**Calculated surface energy, net spin moment per atom, density of states near the Fermi level and work function of films with (010) faces**

The surface energy, net spin moment per atom, density of states near the Fermi level and work function in this table rest on calculations with PBEsol in SIESTA and cover 9 films with (010) faces.

```
crystal          crystal structure    film  surface energy (J/m²)  net moment per atom (μB)  DOS within 0.2 eV of the Fermi level (states/eV per atom)  work function (eV)
Fe2Co2NiPt(010)               Amm2   3.6 Å                  2.928                     1.760                                                      1.384                4.62
Ni2Pd(010)                    Immm   8.8 Å                  2.573                     0.610                                                      1.686                4.71
VGeO4(010)                    Cmmm   9.7 Å                  0.657                     0.156                                                      0.359                5.26
FeB4(010)                     Pnnm  13.2 Å                  3.983                     0.032                                                      0.220                5.76
FeCoNi(010)                   Imm2   8.8 Å                  3.035                     1.694                                                      1.155                4.47
CoPt2Rh(010)                  C2/m   6.7 Å                  2.664                     0.809                                                      1.585                4.61
MnW(010)                      Cmmm  12.8 Å                  3.385                     0.648                                                      0.973                4.51
ZrVSe4(010)                     Pc  12.6 Å                  1.005                     0.167                                                      0.421                5.13
TaVO4(010)                    Cmmm  13.3 Å                  0.694                     0.331                                                      0.530                4.65
```

A larger work function generally goes along with a smaller net spin moment per atom in this table, although the trend is not strict. One exception involves Fe2Co2NiPt(010) and MnW(010). The work function of Fe2Co2NiPt(010) (4.62 eV) exceeds that of MnW(010) (4.51 eV), while its net spin moment per atom (1.760 μB) is larger than that of MnW(010) (0.648 μB). The work function hardly differs between Fe2Co2NiPt(010) and TaVO4(010), at 4.62 eV and 4.65 eV, while the net spin moment per atom differs clearly, at 1.760 μB and 0.331 μB.